Outward shift of the neighbours, defect formation energy and maximum shift of a host atom of bismuth vacancies

We calculated the outward shift of the neighbours, defect formation energy and maximum shift of a host atom of 7 bismuth vacancies with PET-OMat-S+D3(BJ), using UPET, and the results are collected in the following table.

```
crystal,crystal structure,defect,mean outward shift of neighbours (Å),defect formation energy (eV),max. shift of a host atom (Å)
Bi2SbTe3,P3m1,"Bi vacancy (site 3 of 4), cell of 35 atoms",-0.4,1.5,0.42
Bi2Te3,–,"Bi vacancy, sheet, cell of 34 atoms",-0.2,2.4,0.32
Ca2Mg4Bi3As,P3m1,"Bi vacancy (site 3 of 3), cell of 29 atoms",-0.1,2.4,0.36
Bi3Te2Se,P3m1,"Bi vacancy (site 2 of 6), cell of 35 atoms",-0.1,1.4,0.24
BiSbTe2Se,P1,"Bi vacancy (next to 2 Se and 4 Te), cell of 29 atoms",0.0,2.0,0.21
Bi3TeSe2,P3m1,"Bi vacancy (site 6 of 6), cell of 35 atoms",0.1,1.6,0.19
BiBrO,P4/nmm,"Bi vacancy, cell of 23 atoms",0.2,6.8,0.21
```

In general, a larger maximum shift of a host atom is accompanied by a smaller outward shift of the neighbours. Not all crystals follow this pattern. The maximum shift of a host atom is larger for the Bi vacancy in Ca2Mg4Bi3As (0.36 Å) than for the Bi vacancy in Bi2Te3 (0.32 Å), whereas the outward shift of the neighbours of the Bi vacancy in Ca2Mg4Bi3As (-0.1 Å) is larger than that of the Bi vacancy in Bi2Te3 (-0.2 Å).

The defects considered are in the neutral charge state. Their energies are given for atoms exchanged with the pure elements.